## Crystals of four elements and their minimum direct gaps

Below you'll find minimum direct gaps for 9 crystals of four elements. These are calculated values. I used GPAW with PW91. The structures were relaxed with PBE before these calculations. The mean atomic mass only depends on the formula. It isn't one of the calculated values.

| crystal | structure | mean atomic mass (u) | minimum direct gap (eV) |
|---|---|---|---|
| Zn2Hg3PbS6 | P3m1 | 94 | 0.22 |
| Zn3Be2Hg3S8 | P3m1 | 67 | 0.28 |
| TiPbSO2 | P4/mmm | 64 | 0.29 |
| BaCaHf2O6 | Pmm2 | 63 | 3.89 |
| KLaSn2O6 | P4/mmm | 51 | 1.72 |
| Li2HfMoO6 | C2 | 38 | 2.65 |
| Sc2GaInO6 | P-3m1 | 37 | 2.01 |
| ZrTiZn2O6 | R3 | 37 | 3.31 |
| NaLiNb2O6 | R3 | 31 | 3.26 |

BaCaHf2O6 has the largest minimum direct gap, at 3.89 eV. Zn2Hg3PbS6 has the smallest, at 0.22 eV. There is a rough inverse trend. A larger minimum direct gap mostly comes with a lower mean atomic mass. It doesn't hold for every pair. BaCaHf2O6 has a minimum direct gap of 3.89 eV and Sc2GaInO6 one of 2.01 eV. Still, the mean atomic mass of BaCaHf2O6 (63 u) is higher than that of Sc2GaInO6 (37 u). I split the table. The 3 crystals that contain sulfur average 0.26 eV in minimum direct gap. The remaining ones average 2.81 eV.